Table of volume per atom and band gap for crystals of space group C2/m that contain germanium

I ran PBE calculations in VASP for 7 crystals of space group C2/m that contain germanium, and the table gives their volume per atom and band gap. As a rule, PBE gives band gaps smaller than those found by measurement.

```
crystal    volume per atom (Å³)  band gap (eV)
Ge4Sn3Se7                24.918          0.000
Ti3GeO8                  10.464          1.391
Al4GeO8                  10.212          3.706
In4GeO8                  14.069          0.901
Ga4GeO8                  11.358          1.985
VW2Ge6                   15.276          0.000
Li2GePbS4                20.881          0.000
```

Along Al4GeO8 3.706 eV, Ga4GeO8 1.985 eV, In4GeO8 0.901 eV, where one element moves down its group, the band gap falls step by step. Crystals with a larger band gap mostly have a smaller volume per atom. Against this trend, Ga4GeO8 has a volume per atom of 11.358 Å³, which is larger than the 10.464 Å³ of Ti3GeO8, although its band gap of 1.985 eV is larger than the 1.391 eV of Ti3GeO8. For the crystals that contain oxygen, 4 in all, the mean band gap comes to 1.996 eV, against 0.000 eV for the remaining ones.